Values of distance to the site's neighbours and change in volume per atom obtained for point defects in crystals that contain aluminium

For 10 point defects in crystals that contain aluminium, the distance to the site's neighbours and change in volume per atom were calculated with GFN1-xTB using tblite, and the results are given in the following table.

| crystal | crystal structure | defect | mean distance to neighbours (Å) | change in volume (%) |
|---|---|---|---|---|
| Al5GaSbAs3P2 | Cm | 10% Zn | 2.65 | 0.36 |
| Al2Ga5As6P | R3m | Sb-doped, cell of 42 atoms | 2.64 | 1.23 |
| Al2GaInP4 | R3m | Se-doped, cell of 32 atoms | 2.55 | 1.68 |
| Al2Ga2AsP3 | Fmm2 | Ge-doped, cell of 32 atoms | 2.54 | 1.05 |
| AlIn2P3 | P3m1 | Zn-doped, cell of 24 atoms | 2.50 | -0.37 |
| Al2InAsP2 | P3m1 | Mg-doped, cell of 24 atoms | 2.48 | -0.88 |
| AlIn6As2P5 | R3m | 16.7% Si | 2.40 | -4.20 |
| Ga3AlAs4 | Pmm2 | 16.7% Si | 2.37 | -0.47 |
| Al2Ga2As3P | P-4m2 | Si-doped, +0.5% biaxial strain in the (001) plane, cell of 32 atoms | 2.35 | -0.20 |
| AlGa2As3 | P3m1 | Be-doped, cell of 36 atoms | 2.35 | -1.52 |

Crystals with a larger change in volume per atom tended to have a larger distance to the site's neighbours as well. One exception was Si-doped Al2Ga2As3P, whose change in volume per atom of -0.20 % was larger than the -0.88 % of Mg-doped Al2InAsP2, while its distance to the site's neighbours, 2.35 Å, was smaller than that of Mg-doped Al2InAsP2, 2.48 Å.